Computed maximum gap near the Fermi level and maximum atomic spin moment for a set of point defects in crystals that contain aluminium

This table lists 6 point defects in crystals that contain aluminium together with their maximum gap near the Fermi level and maximum atomic spin moment, each computed with r2SCAN+D3(BJ) as implemented in the unnamed code. The geometries used here were obtained from earlier relaxations with PBEsol.

```json
[
  {"crystal": "ScAl3O6", "crystal structure": "Cm", "defect": "Al vacancy (site 2 of 3), cell of 29 atoms", "max. gap near the Fermi level (eV)": 4.20, "max. spin moment of an atom (μB)": 0.625},
  {"crystal": "Al3GaO6", "crystal structure": "Cm", "defect": "far pair of N dopants, cell of 30 atoms", "max. gap near the Fermi level (eV)": 2.09, "max. spin moment of an atom (μB)": 0.611},
  {"crystal": "Ga3AlN4", "crystal structure": "Cm", "defect": "Ga vacancy (site 2 of 3), cell of 31 atoms", "max. gap near the Fermi level (eV)": 0.92, "max. spin moment of an atom (μB)": 0.559},
  {"crystal": "ScAlN2", "crystal structure": "Pmmm", "defect": "Sc vacancy, +1.6% biaxial strain in the (100) plane, cell of 63 atoms", "max. gap near the Fermi level (eV)": 1.45, "max. spin moment of an atom (μB)": 0.208},
  {"crystal": "Sc3AlO6", "crystal structure": "R3", "defect": "F interstitial, cell of 41 atoms", "max. gap near the Fermi level (eV)": 4.61, "max. spin moment of an atom (μB)": 0.152},
  {"crystal": "AlN", "crystal structure": "wurtzite", "defect": "Al interstitial, +1% biaxial strain in the (0001) plane, cell of 37 atoms", "max. gap near the Fermi level (eV)": 2.05, "max. spin moment of an atom (μB)": 0.044}
]
```

Across the table, the maximum atomic spin moment spans from 0.044 μB in the Al interstitial in AlN up to 0.625 μB in the Al vacancy in ScAl3O6. The maximum atomic spin moment and the maximum gap near the Fermi level do not appear to be related in any systematic way here.